# Crystals of space group P-3m1 compared by elastic constant C13, Debye temperature, elastic constant C12 and shear modulus

For 8 crystals of space group P-3m1, the elastic constant C13, Debye temperature, elastic constant C12 and shear modulus shown below come from calculations with PBEsol, run in VASP.

| crystal | C13 (GPa) | elastic Debye temperature (K) | C12 (GPa) | shear modulus (GPa) |
|---|---|---|---|---|
| K2AgBr3 | 18.77 | 136.0 | 24.15 | 6 |
| CaAg2S2 | 49.33 | 292.4 | 54.87 | 30 |
| SnPb2Se3 | 42.04 | 219.2 | 26.52 | 31 |
| KTiS2 | 35.50 | 421.2 | 33.65 | 38 |
| YBiO3 | 102.23 | 308.3 | 138.52 | 40 |
| V2C | 111.16 | 602.6 | 139.37 | 94 |
| LuY2N3 | 89.53 | 569.9 | 86.41 | 137 |
| HfW2C3 | 254.56 | 534.0 | 175.45 | 190 |

Looking at shear modulus alone, HfW2C3 leads with 190 GPa, and K2AgBr3 trails with 6 GPa. By and large, the higher the shear modulus, the higher the elastic constant C12. Not every pair fits. With a shear modulus of 31 GPa, SnPb2Se3 is ahead of CaAg2S2 at 30 GPa, but its elastic constant C12 of 26.52 GPa is lower than the 54.87 GPa of CaAg2S2.